## Data set of crystals of space group Immm that contain carbon: density and lattice parameter a

Here you will find 18 crystals of space group Immm that contain carbon, each with its density and lattice parameter a. None of these values are measured. They come from PBE calculations run in VASP.

```
crystal,density (g/cm³),a (Å)
HfTa2C3,13.753,3.1996
Zr2Nb3CN4,7.668,3.1909
LiC,1.339,3.6264
Ti2TaC3,8.198,3.1023
NbV2C3,6.452,3.0304
Hf3C2N,12.946,3.2633
Ta2GeC,12.142,3.0024
NbW2C3,12.803,3.1146
Ta2VC3,11.716,3.1086
Zr2NbCN2,7.323,3.2441
ZrTa2C3,11.521,3.2106
Nb5C2N3,8.008,3.1396
ZrTa4C5,12.593,3.1931
TiTa2C3,11.314,3.1357
ZrTi2C3,5.511,3.1616
Zr2VCN2,6.651,3.2143
TaV2C3,8.965,3.0307
Ti5C2N3,5.162,3.0320
```

Knowing the density of a crystal in this table tells you little about its lattice parameter a. The largest lattice parameter a here is that of LiC, 3.6264 Å, and the smallest is that of Ta2GeC, 3.0024 Å. Keep in mind that PBE usually overestimates volumes slightly. The densities are therefore a little too low. Some of the crystals listed exist only on paper. Calculations like these do not show which of them can be made.